## Calculated maximum shift of a host atom, outward shift of the neighbours and density of states near the Fermi level for iridium vacancies in crystals that contain oxygen

For 6 iridium vacancies in crystals that contain oxygen, the table reports the maximum shift of a host atom, outward shift of the neighbours and density of states near the Fermi level. These are calculated values: the unnamed code was used with PBEsol throughout.

| crystal | crystal structure | defect | max. shift of a host atom (Å) | mean outward shift of neighbours (Å) | DOS within 0.4 eV of the Fermi level (states/eV per atom) |
|---|---|---|---|---|---|
| RhIrO4 | Cmmm | Ir vacancy, cell of 23 atoms | 0.13 | 0.1 | 0.62 |
| IrO2 | P4_2/mnm | Ir vacancy, cell of 23 atoms | 0.14 | 0.1 | 0.53 |
| TiIr2WO8 | Immm | Ir vacancy, cell of 23 atoms | 0.25 | 0.2 | 0.37 |
| SrCaIr3O8 | R3m | Ir vacancy, cell of 25 atoms | 0.40 | 0.3 | 0.61 |
| IrBiO4 | C2/c | Ir vacancy, cell of 35 atoms | 0.40 | 0.2 | 0.52 |
| BaIr2O6 | P-31m | Ir vacancy, cell of 26 atoms | 0.42 | 0.3 | 0.62 |

The Ir vacancy in BaIr2O6 has the largest maximum shift of a host atom in this set, 0.42 Å, while the Ir vacancy in RhIrO4 has the smallest, 0.13 Å. Looking at the outward shift of the neighbours and the maximum shift of a host atom side by side, the two tend to rise together.